For 11 crystals that contain antimony, the formation energy and volume per atom come from calculations with LDA in VASP. The table collects them. The formula alone gives the mean atomic mass. No calculation was needed for it.

| crystal | structure | formation energy (eV/atom) | volume per atom (Å³) | mean atomic mass (u) |
|---|---|---|---|---|
| B4SbN3 | P-6m2 | 1.08 | 12.1 | 25.9 |
| InPb2SbO6 | P4/mmm | -1.58 | 13.4 | 74.7 |
| Al2Ga3Sb3As2 | R3m | -0.20 | 25.8 | 77.8 |
| Zn2SbBr | P3m1 | -0.24 | 27.1 | 83.1 |
| Mg2PbSbBr3 | P4/mmm | -0.97 | 28.3 | 88.2 |
| Ga2InSb2As | I-4m2 | -0.12 | 27.7 | 95.5 |
| AlGa4InSb6 | Pm | -0.10 | 28.9 | 95.9 |
| SiSnSb2 | R3m | 0.27 | 33.4 | 97.6 |
| Ga3InSb4 | R3m | -0.09 | 29.3 | 101.4 |
| In3Sb | Pmm2 | 0.04 | 25.4 | 116.6 |
| InSb | zinc blende | -0.09 | 33.7 | 118.3 |

At the top of the range in volume per atom is InSb, with 33.7 Å³. At the bottom is B4SbN3, with 12.1 Å³. The volume per atom and the mean atomic mass tend to rise together. A larger volume per atom usually comes with a higher mean atomic mass.

Mg2PbSbBr3 and In3Sb go against this. Mg2PbSbBr3 has a larger volume per atom (28.3 Å³ against 25.4 Å³), yet its mean atomic mass is lower (88.2 u against 116.6 u). The volume per atom of Al2Ga3Sb3As2 is 25.8 Å³, close to the 25.4 Å³ of In3Sb. The mean atomic mass, however, is 77.8 u for Al2Ga3Sb3As2 and 116.6 u for In3Sb.

Whether every crystal in this list can be made is not shown by these calculations. Some are known only on paper.